Results for crystals of space group P3m1: bulk modulus, transverse speed of sound and c-axis thermal expansion coefficient at 300 K

The bulk modulus, transverse speed of sound and c-axis thermal expansion coefficient at 300 K reported here for 15 crystals of space group P3m1 are calculated values. They were obtained with UPET 0.3.1, using PET-OMAD-S.

| crystal | bulk modulus (GPa) | transverse speed of sound (km/s) | c-axis thermal expansion coefficient at 300 K (×10⁻⁶/K) |
|---|---|---|---|
| Si7Ge | 82.90 | 4.19 | −4 |
| Ga2InN3 | 157.47 | 3.41 | 3 |
| InBP2 | 89.15 | 3.19 | 5 |
| Al2GaAs3 | 65.96 | 2.94 | 5 |
| Si2Ge | 80.47 | 3.72 | 3 |
| AlB2SbP2 | 105.27 | 3.98 | 1 |
| Ga2AsP | 70.14 | 2.90 | 12 |
| MgCdSeS | 53.09 | 1.87 | 10 |
| TiAlCu | 110.94 | 2.48 | 2 |
| Al2GaSb3 | 47.94 | 2.44 | 4 |
| Si5Sn | 75.46 | 3.42 | 0 |
| InB2N3 | 223.85 | 4.48 | 1 |
| Zn2CdTeSe2 | 52.71 | 1.91 | 8 |
| MgZnSeS | 57.49 | 2.41 | 4 |
| Al2GaP3 | 81.36 | 3.83 | 4 |

The c-axis thermal expansion coefficients at 300 K and transverse speeds of sound in the table are broadly anticorrelated: crystals with a larger c-axis thermal expansion coefficient at 300 K mostly show a lower transverse speed of sound. One deviation from the trend is found when Al2GaP3 is compared with TiAlCu: with a larger c-axis thermal expansion coefficient at 300 K (4 ×10⁻⁶/K against 2 ×10⁻⁶/K), Al2GaP3 nevertheless has a transverse speed of sound that is higher (3.83 km/s against 2.48 km/s).

Ga2AsP and MgZnSeS constitute a further exception. The c-axis thermal expansion coefficient at 300 K of Ga2AsP (12 ×10⁻⁶/K) is larger than that of MgZnSeS (4 ×10⁻⁶/K), but its transverse speed of sound (2.90 km/s) is higher than that of MgZnSeS (2.41 km/s). The c-axis thermal expansion coefficient at 300 K varies non-monotonically down the group in the series Al2GaP3 4 ×10⁻⁶/K, Al2GaAs3 5 ×10⁻⁶/K, Al2GaSb3 4 ×10⁻⁶/K. It should be kept in mind that these calculations give no indication of whether all of the crystals can be prepared. Some of them exist only on paper.